## Calculated density of states near the Fermi level and work function of films with (010) faces

This table contains density of states near the Fermi level and work function of 7 films with (010) faces, computed at the rev-vdW-DF2 level with VASP 6.6.1. All structures had previously been relaxed using r2SCAN.

| crystal | crystal structure | film | DOS within 0.2 eV of the Fermi level (states/eV per atom) | work function (eV) |
|---|---|---|---|---|
| TiPtGe2(010) | Pmc2_1 | 19.3 Å | 0.644 | 5.030 |
| MoAs2(010) | C2/m | 9.8 Å | 0.558 | 4.836 |
| ZrTiSi4(010) | P-1 | 15.1 Å | 0.389 | 4.058 |
| IrWO4(010) | Cmmm | 13.4 Å | 0.338 | 5.047 |
| La5As4P(010) | Immm | 12.2 Å | 0.052 | 3.926 |
| YAl3Ni(010) | Pnma | 4.0 Å | 0.971 | 3.973 |
| TiGe2(010) | Fddd | 10.7 Å | 0.534 | 4.781 |

IrWO4(010) shows the largest work function of the table and La5As4P(010) the smallest. Within this set, the density of states near the Fermi level and the work function vary without a clear connection.